# Mean nearest-neighbour distance and minimum direct gap in crystals of space group I-4m2

This table covers 9 crystals of space group I-4m2. Its columns hold the mean nearest-neighbour distance and minimum direct gap, which we obtain from LDA calculations in SIESTA 5.4.2.

```
crystal,mean nearest-neighbour distance (Å),minimum direct gap (eV)
AlB2PN2,1.75,1.167
AlIn2Sb3,2.73,0.259
ScSnSe2I,2.72,0.517
HfSi2SnO8,1.70,2.757
MgScS2I,2.53,1.986
Be5SeS4,2.09,2.817
AlIn2P3,2.45,1.374
AlIn2N3,2.03,0.734
AlIn2As3,2.54,0.318
```

The minimum direct gap is largest for Be5SeS4 and smallest for AlIn2Sb3: 2.817 eV against 0.259 eV. Where the mean nearest-neighbour distance is larger, the minimum direct gap tends to be smaller.

MgScS2I and AlIn2N3 break the tendency. The mean nearest-neighbour distance is larger for MgScS2I (2.53 Å, against 2.03 Å), while the minimum direct gap is larger for MgScS2I (1.986 eV, against 0.734 eV). We find a further counterexample in Be5SeS4 and AlB2PN2. The mean nearest-neighbour distance of Be5SeS4 is larger (2.09 Å compared with 1.75 Å), but the minimum direct gap of Be5SeS4 is larger than that of AlB2PN2, at 2.817 eV against 1.167 eV. For MgScS2I and AlIn2As3, the mean nearest-neighbour distance is almost equal at 2.53 Å and 2.54 Å, whereas the minimum direct gap comes to 1.986 eV and 0.318 eV.